## Lattice parameter a, formation energy and minimum direct gap of crystals of space group P3m1 that contain sulfur

The table below collects the lattice parameter a, formation energy and minimum direct gap for 6 crystals of space group P3m1 that contain sulfur, computed with WC in Quantum ESPRESSO 7.5. Keep in mind that the mean atomic mass is not an output of the calculations, because the formula fixes it.

```
crystal      a (Å)  formation energy (eV/atom)  minimum direct gap (eV)  mean atomic mass (u)
Zn3TeS2     3.9635                     -0.6252                    0.241                 64.64
MgZnSeS     3.9694                     -0.9739                    1.581                 50.18
MgZnHgS3    3.9716                     -0.7755                    0.809                 64.41
Zn6TeSe3S2  3.9720                     -0.6308                    0.214                 68.41
MgCdHgS3    4.1019                     -0.7325                    0.634                 72.25
MgPbSeS     4.2769                     -0.7650                    1.722                 85.63
```

As a rough rule in this table, a higher mean atomic mass goes along with a larger lattice parameter a, with some exceptions. Take Zn3TeS2 and MgZnSeS, though. The mean atomic mass of Zn3TeS2 is higher, 64.64 u to 50.18 u, but its lattice parameter a, at 3.9635 Å, is smaller than the 3.9694 Å of MgZnSeS. Nothing in the table has a lattice parameter a above that of MgPbSeS, 4.2769 Å, or below that of Zn3TeS2, 3.9635 Å.